Listed below are 13 crystals of four elements together with their mean nearest-neighbour distance, minimum direct gap and density. The values come from PBEsol calculations performed in Quantum ESPRESSO 7.5.

```
crystal             mean nearest-neighbour distance (Å)  minimum direct gap (eV)  density (g/cm³)
SrTe2C2N2 (C2/c)                                   1.64                     2.19              4.1
SrCa2P2O8 (R-3m)                                   1.74                     5.45              3.9
Hf2SiGeO8 (P3m1)                                   1.75                     3.79              3.5
CaVAsO6 (Cm)                                       1.77                     2.31              3.3
InCuSi2O6 (R3)                                     1.83                     0.56              5.6
Sc3Al2BN6 (Cm)                                     1.83                     2.46              3.3
Li6PClO5 (F-43m)                                   1.85                     5.48              2.3
ScGaInN3 (Cm)                                      2.03                     1.38              5.5
InAgPt3O8 (R3m)                                    2.05                     0.72              9.4
LiLa4AuO8 (Cmmm)                                   2.22                     1.76              7.3
YScInN3 (Cmmm)                                     2.29                     0.52              6.3
AlGa2InAs4 (P-42m)                                 2.48                     0.44              5.0
Na2SrSnS4 (I-42m)                                  2.56                     2.50              3.2
```

The minimum direct gaps range from 0.44 eV for AlGa2InAs4 to 5.48 eV for Li6PClO5. The minimum direct gaps and densities broadly run against each other: where the minimum direct gap is larger, the density is mostly lower. LiLa4AuO8 and AlGa2InAs4 run counter to this tendency. LiLa4AuO8 has the larger minimum direct gap of the two, 1.76 eV against 0.44 eV, but a higher density, 7.3 g/cm³ against 5.0 g/cm³. Another exception concerns SrCa2P2O8 and CaVAsO6. Although the minimum direct gap of SrCa2P2O8 (5.45 eV) is larger than that of CaVAsO6 (2.31 eV), the density of SrCa2P2O8 (3.9 g/cm³) is higher than that of CaVAsO6 (3.3 g/cm³). Of the crystals in the table, 5 contain indium. Their mean minimum direct gap is 0.72 eV, while that of the rest is 3.24 eV.